### Mean nearest-neighbour distance, minimum direct gap and density of crystals of three elements

The table holds the mean nearest-neighbour distance, minimum direct gap and density of 6 crystals of three elements. All values are my own calculations with vdW-DF-cx+U, run in VASP 6.6.1.

| crystal | structure | mean nearest-neighbour distance (Å) | minimum direct gap (eV) | density (g/cm³) |
|---|---|---|---|---|
| KLuTe2 | R-3m | 3.1388 | 2.19 | 5.8 |
| ZnCdTe2 | R3m | 2.6747 | 0.84 | 5.8 |
| ZnCdO2 | R3m | 1.9718 | 0.22 | 6.5 |
| MgZnO2 | Cmmm | 1.9354 | 2.42 | 4.2 |
| CaCO3 | R-3c | 1.5099 | 5.13 | 2.7 |
| MgCO3 | R-3c | 1.4580 | 5.61 | 3.0 |

The density ranges from 2.7 g/cm³ for CaCO3 to 6.5 g/cm³ for ZnCdO2. I see the minimum direct gap and the density moving in opposite directions in most cases: a crystal with a larger minimum direct gap usually has a lower density. MgCO3 does not fit this: its minimum direct gap is larger than that of CaCO3 (5.61 eV against 5.13 eV), yet its density is higher (3.0 g/cm³ against 2.7 g/cm³). Mean density: 5.5 g/cm³ over the 3 crystals that contain zinc, 3.8 g/cm³ over the rest.